**Ionisation energy, electron affinity and minimum direct gap of films with (001) faces that contain oxygen**

For 9 films with (001) faces that contain oxygen, the ionisation energy, electron affinity and minimum direct gap given below were obtained from PBE calculations performed with CP2K. Structural relaxation had been carried out beforehand using PBEsol.

```
crystal	crystal structure	film	ionisation energy (eV)	electron affinity (eV)	minimum direct gap (eV)
ZrHfO4(001)	P2_1	15.7 Å	3.8	1.4	2.38
ZnO(001)	rock salt	8.5 Å	5.1	4.3	2.26
ScAlO3(001)	Pnma	9.8 Å	6.5	2.9	3.61
YGaO3(001)	C2/m	18.1 Å	6.7	5.0	1.72
AlGaO3(001)	C2/m	16.7 Å	6.8	4.9	1.94
HfTiO4(001)	C2/m	21.7 Å	6.8	3.9	3.16
TaAlO4(001)	C2/m	12.3 Å	6.8	2.8	4.09
Ti2GeSnO8(001)	Immm	9.8 Å	7.1	5.9	1.26
ZrGeO4(001)	I4_1/a	7.9 Å	7.5	3.6	3.90
```

The largest minimum direct gap in the table is that of TaAlO4(001), at 4.09 eV, whereas Ti2GeSnO8(001), at 1.26 eV, has the smallest. The data indicate an inverse tendency: where the minimum direct gap is larger, the electron affinity is mostly smaller. Not all crystals follow this pattern. The minimum direct gap is larger for ZrGeO4(001) (3.90 eV) than for ZrHfO4(001) (2.38 eV), whereas the electron affinity of ZrGeO4(001) (3.6 eV) is larger than that of ZrHfO4(001) (1.4 eV).